# Table of density, mean nearest-neighbour distance and band gap for crystals that contain oxygen

None of the numbers below were measured. The density, mean nearest-neighbour distance and band gap of these 9 crystals that contain oxygen were calculated with PBEsol in VASP.

```
crystal               density (g/cm³)  mean nearest-neighbour distance (Å)  band gap (eV)
MnCoC2O6 (R-3)                    4.1                               1.4596          0.000
Hf3PbO8 (Immm)                    9.4                               2.0814          1.337
Na2Li2SO (R-3m)                   1.9                               2.3641          1.847
MgCuO2 (Pmn2_1)                   4.3                               1.9418          0.000
BeSiCO (I2_12_12_1)               3.0                               1.7681          1.253
Al2PbO4 (Ama2)                    5.4                               1.8383          3.910
SrLa2Cu2O6 (I4/mmm)               6.8                               2.1156          0.000
TaVAl2O8 (I-4)                    6.1                               1.7980          1.979
Sr2Cu3Br2O4 (I4/mmm)              4.9                               2.2727          0.000
```

Whatever the density, the band gap seems to go its own way in this table. The 3 crystals that contain copper have a mean band gap of 0.000 eV, compared with 1.721 eV for the rest. Measured band gaps are usually larger than those calculated with PBEsol.